## Densities of states near the Fermi level results for crystals with the rock-salt structure

The table below lists the densities of states near the Fermi level of 6 crystals with the rock-salt structure, calculated with PBE+SOC in FLEUR. The crystal structures had been relaxed with PBEsol beforehand. The mean atomic mass listed was obtained from the formula of each crystal.

| crystal | DOS within 0.2 eV of the Fermi level (states/eV per atom) | mean atomic mass (u) |
|---|---|---|
| HfC | 0.135 | 95.25 |
| TaN | 0.407 | 97.48 |
| ZrN | 0.328 | 52.62 |
| InTe | 0.461 | 121.21 |
| ScN | 0.023 | 29.48 |
| HfN | 0.301 | 96.25 |

The density of states near the Fermi level was highest for InTe (0.461 states/eV per atom) and lowest for ScN (0.023 states/eV per atom). As a rule, where the mean atomic mass was higher, the density of states near the Fermi level was higher too. Against the tendency, HfC shows a higher mean atomic mass than ZrN (95.25 u vs. 52.62 u), while its density of states near the Fermi level is lower (0.135 states/eV per atom vs. 0.328 states/eV per atom).